For 12 single layers that contain selenium, the minimum direct gap and mean nearest-neighbour distance given below were calculated with PBEsol+D3(BJ) using GPAW.

```
crystal	minimum direct gap (eV)	mean nearest-neighbour distance (Å)
HgSnSe2	0.330	2.657
SbAsTe2Se	0.668	2.811
BiSbTe2Se	0.958	2.936
In2TeSe	1.158	2.709
BiSbTeSe2	1.186	2.862
Ga2TeSe	1.281	2.490
SnPbSe2	1.523	2.736
Al2TeSe	1.906	2.535
In2SeS	1.927	2.562
GaSe	2.416	2.442
Ga2SeS	2.426	2.396
Al2SeS	2.640	2.372
```

Crystals with a larger mean nearest-neighbour distance mostly have a smaller minimum direct gap. For BiSbTeSe2 and HgSnSe2, the mean nearest-neighbour distance is 2.862 Å and 2.657 Å, and the minimum direct gap is 1.186 eV and 0.330 eV. Here the crystal with the larger mean nearest-neighbour distance has the larger minimum direct gap, against the tendency. A second case of this kind involves In2SeS and Ga2TeSe. Here In2SeS has the larger mean nearest-neighbour distance (2.562 Å versus 2.490 Å), and still the minimum direct gap of In2SeS, 1.927 eV, is larger than that of Ga2TeSe, 1.281 eV. Averaged over the 3 crystals that contain sulfur, the minimum direct gap is 2.331 eV. For the remaining crystals the mean is 1.270 eV. Among these crystals, HgSnSe2 has the smallest minimum direct gap, 0.330 eV, while that of Al2SeS is largest, 2.640 eV.